Electron affinity and minimum direct gap across films with (11-20) faces that contain carbon

This table brings together 7 films with (11-20) faces that contain carbon and reports their electron affinity and minimum direct gap, which we compute with PBE0@PBE in GPAW. All calculations start from structures that PBE had already relaxed.

| crystal | crystal structure | film | electron affinity (eV) | minimum direct gap (eV) |
|---|---|---|---|---|
| SiC(11-20) | wurtzite | 7.7 Å, H-capped | 1.404 | 4.74 |
| ZrCdSeC(11-20) | P3m1 | 4.0 Å | 2.095 | 2.86 |
| TaGaC2(11-20) | R3m | 3.4 Å | 2.649 | 2.33 |
| Al2CS(11-20) | R3m | 8.6 Å | 3.430 | 2.31 |
| LiBC(11-20) | P6_3/mmc | 5.5 Å | 2.790 | 1.99 |
| SiC3(11-20) | R3m | 5.7 Å | 4.020 | 1.92 |
| SiSnC2(11-20) | P6_3mc | 8.4 Å | 4.127 | 1.48 |

At the top of the range in minimum direct gap stands SiC(11-20) with 4.74 eV. At the bottom stands SiSnC2(11-20) with 1.48 eV. As a rule, the crystals with the larger electron affinity show the smaller minimum direct gap. Compare Al2CS(11-20) with LiBC(11-20): the electron affinity of Al2CS(11-20), 3.430 eV, exceeds that of LiBC(11-20), 2.790 eV, yet the minimum direct gap of Al2CS(11-20), 2.31 eV, is larger than the 1.99 eV of LiBC(11-20).